VASP 6.6.1 calculations with PBEsol gave the change in volume per atom and distance to the site's neighbours of the 10 point defects in crystals that contain sulfur in the table.

| crystal | crystal structure | defect | change in volume (%) | mean distance to neighbours (Å) |
|---|---|---|---|---|
| LiCrS2 | C2/m | Ti-doped, cell of 32 atoms | 0.078 | 2.43 |
| BaS | rock salt | Br-doped, cell of 32 atoms | 0.184 | 3.31 |
| SrLa2Se2S2 | Cc | 25% P | 0.459 | 3.14 |
| Cd3TeSeS | P3m1 | Sb-doped, −1.5% biaxial strain in the (0001) plane, cell of 24 atoms | 0.469 | 2.74 |
| ZnCu2SnSe3S | Cm | Br-doped, cell of 32 atoms | 1.514 | 2.69 |
| BaPbS2 | R-3m | Sb-doped, cell of 28 atoms | 1.776 | 3.21 |
| SrS2 | I4/mcm | Br-doped, cell of 24 atoms | 2.007 | 2.76 |
| PtS | P4_2/mmc | Sb-doped, cell of 32 atoms | 2.362 | 2.60 |
| Sc2S3 | Fddd | Pb-doped, cell of 40 atoms | 2.375 | 2.71 |
| CsCu4S3 | P4/mmm | 8.33% Cl | 2.676 | 2.77 |

Here the change in volume per atom gives no clear indication of the distance to the site's neighbours. The change in volume per atom is largest for CsCu4S3 with 8.33% Cl (2.676 %) and smallest for Ti-doped LiCrS2 (0.078 %).